**Elastic constant C13 and band gap of crystals that contain selenium**

We calculated the elastic constant C13 and band gap of 9 crystals that contain selenium with r2SCAN+rVV10, using the unnamed code. The results are given in the table.

```
crystal             C13 (GPa)  band gap (eV)
Al4Se3S (P3m1)           9.40            1.5
GaInSe2 (P6_3mc)        10.39            0.9
WMoSe2S2 (P-6m2)        10.54            0.9
WSe2 (P6_3/mmc)         10.78            1.1
TaSe2 (CdI2 type)       12.45            0.0
Bi2Te2Se (R-3m)         18.47            0.5
Bi5SbTe3Se3 (P3m1)      23.20            0.0
GeSn2Se2S (P3m1)        27.15            0.3
GaCuSe2 (P-4m2)         60.50            0.3
```

The elastic constant C13 tends to be lower in crystals whose band gap is larger. An exception is GeSn2Se2S. Its band gap is larger than that of TaSe2 (0.3 eV against 0.0 eV), but its elastic constant C13 is higher: 27.15 GPa against 12.45 GPa.

Whether every crystal here can be made is not shown by calculations of this kind. Some of them exist only on paper.